### Density of states at the Fermi level, density and mean nearest-neighbour distance of crystals of two elements

The table lists the density of states at the Fermi level, density and mean nearest-neighbour distance of 7 crystals of two elements, calculated with PBE+D3(BJ) in the unnamed plane-wave code.

```
crystal,DOS at the Fermi level (states/eV per atom),density (g/cm³),mean nearest-neighbour distance (Å)
In2Te3 (Immm),0.52,6.794,3.060
InS (NiAs type),0.31,5.494,2.820
SiTe2 (CdI2 type),0.50,5.947,2.711
PtTe2 (CdI2 type),0.45,10.326,2.707
PtSe2 (P6_3/mmc),0.50,9.667,2.562
PtSe2 (CdI2 type),0.26,9.886,2.526
ScN (rock salt),0.02,4.381,2.236
```

Density of states at the Fermi level and mean nearest-neighbour distance mostly change together, with higher densities of states at the Fermi level going along with larger mean nearest-neighbour distances. PtSe2 (P6_3/mmc) and InS go against this. PtSe2 (P6_3/mmc) has the higher density of states at the Fermi level (0.50 states/eV per atom against 0.31 states/eV per atom), yet its mean nearest-neighbour distance, 2.562 Å, is smaller than that of InS, 2.820 Å.

No crystal in the table exceeds the density of states at the Fermi level of In2Te3, 0.52 states/eV per atom, and none falls below that of ScN, 0.02 states/eV per atom. A mean density of states at the Fermi level of 0.49 states/eV per atom holds for the 3 crystals that contain tellurium. The rest average 0.27 states/eV per atom.